**Crystals of space group Fmmm that contain sulfur: calculated lattice parameter b, formation energy and lattice parameter a**

This table gives the lattice parameter b, formation energy and lattice parameter a of 8 crystals of space group Fmmm that contain sulfur, as obtained from PET-MAD-S 1.6 calculations carried out in UPET 0.3.1.

```json
[
  {"crystal": "Al2TeS", "b (Å)": 10.99, "formation energy (eV/atom)": -0.403, "a (Å)": 6.259},
  {"crystal": "Cs2Pd3S4", "b (Å)": 10.66, "formation energy (eV/atom)": -0.921, "a (Å)": 6.360},
  {"crystal": "Cs2Pd2PtS4", "b (Å)": 10.80, "formation energy (eV/atom)": -0.924, "a (Å)": 6.370},
  {"crystal": "Ga2TeS", "b (Å)": 11.12, "formation energy (eV/atom)": -0.385, "a (Å)": 6.447},
  {"crystal": "Cs2Pt3S4", "b (Å)": 10.93, "formation energy (eV/atom)": -0.922, "a (Å)": 6.481},
  {"crystal": "In2TeS", "b (Å)": 11.74, "formation energy (eV/atom)": -0.471, "a (Å)": 7.016},
  {"crystal": "Hg2TeS", "b (Å)": 9.09, "formation energy (eV/atom)": 0.113, "a (Å)": 7.410},
  {"crystal": "Mg2SeS", "b (Å)": 10.69, "formation energy (eV/atom)": -1.579, "a (Å)": 7.557}
]
```

Among the crystals in the table, Mg2SeS has the largest lattice parameter a (7.557 Å) and Al2TeS has the smallest lattice parameter a (6.259 Å). We find no clear connection between the lattice parameter a and the lattice parameter b for these crystals. The series Al2TeS 6.259 Å, Ga2TeS 6.447 Å, In2TeS 7.016 Å differs in a single element, taken from successive rows of one group, and the lattice parameter a grows steadily along it.